Crystals of space group P3m1 that contain nitrogen: elastic constant C33 and elastic constant C13

The table lists the elastic constant C33 and elastic constant C13 of 10 crystals of space group P3m1 that contain nitrogen. All values were calculated with PET-OMat-S in UPET.

```
crystal      C33 (GPa)  C13 (GPa)
CdGeBiN          71.88       29.7
In4B4As3PN4     292.63       39.8
Ga2InAsN2       198.89       54.1
In8P3N5         150.84       58.9
ScAlN2          204.87      123.3
TiNb2MoN4       705.66      168.7
HfTiVN3         414.73      171.2
Ta2CrMoN4       298.33      183.0
NbMoCN          622.67      209.0
VMoN2           472.87      223.4
```

Where the elastic constant C13 is higher, the elastic constant C33 is mostly higher too. In8P3N5 and In4B4As3PN4 do not fit the tendency. The elastic constant C13 is 58.9 GPa for In8P3N5 and 39.8 GPa for In4B4As3PN4. The elastic constant C33 is 150.84 GPa for In8P3N5 and 292.63 GPa for In4B4As3PN4, so the elastic constant C33 of In8P3N5 is lower. Averaged over the 4 crystals that contain molybdenum, the elastic constant C33 is 524.88 GPa. Averaged over all others, it is 222.31 GPa. Calculations of this kind do not show whether all of these crystals can be made. Some exist only on paper.